# Results table: distance to the site's neighbours, substitution energy and change in volume per atom of selenium-doped crystals

The table below lists the distance to the site's neighbours, substitution energy and change in volume per atom of 6 selenium-doped crystals, calculated with PET-MAD-S 1.6+D3(BJ) in UPET 0.3.1.

```json
[
  {"crystal": "YScPt2Bi2", "crystal structure": "P-4m2", "defect": "Se-doped, cell of 24 atoms", "mean distance to neighbours (Å)": 2.758, "substitution energy (eV)": -0.021, "change in volume (%)": -0.998},
  {"crystal": "AlP", "crystal structure": "zinc blende", "defect": "Se-doped, cell of 54 atoms", "mean distance to neighbours (Å)": 2.501, "substitution energy (eV)": -0.404, "change in volume (%)": 0.385},
  {"crystal": "CoAsS", "crystal structure": "P2_13", "defect": "Se-doped, cell of 24 atoms", "mean distance to neighbours (Å)": 2.335, "substitution energy (eV)": 0.305, "change in volume (%)": 0.400},
  {"crystal": "WMoTeS3", "crystal structure": "P3m1", "defect": "Se-doped, cell of 36 atoms", "mean distance to neighbours (Å)": 2.532, "substitution energy (eV)": 0.413, "change in volume (%)": 0.651},
  {"crystal": "TiS2", "crystal structure": "CdI2 type", "defect": "Se-doped, cell of 27 atoms", "mean distance to neighbours (Å)": 2.540, "substitution energy (eV)": 0.452, "change in volume (%)": 0.799},
  {"crystal": "WMo3S8", "crystal structure": "Pmm2", "defect": "Se-doped, cell of 24 atoms", "mean distance to neighbours (Å)": 2.508, "substitution energy (eV)": 0.500, "change in volume (%)": 0.905}
]
```

Crystals with a larger change in volume per atom mostly have a higher substitution energy as well, though not in every case. Compare Se-doped AlP with Se-doped YScPt2Bi2. The change in volume per atom of Se-doped AlP is larger (0.385 % against −0.998 %), yet its substitution energy (−0.404 eV) is lower than that of Se-doped YScPt2Bi2 (−0.021 eV). Of all entries, Se-doped WMo3S8 has the highest substitution energy at 0.500 eV, while Se-doped AlP has the lowest at −0.404 eV. The defects are neutral, and their energies are for atoms exchanged with the pure elements.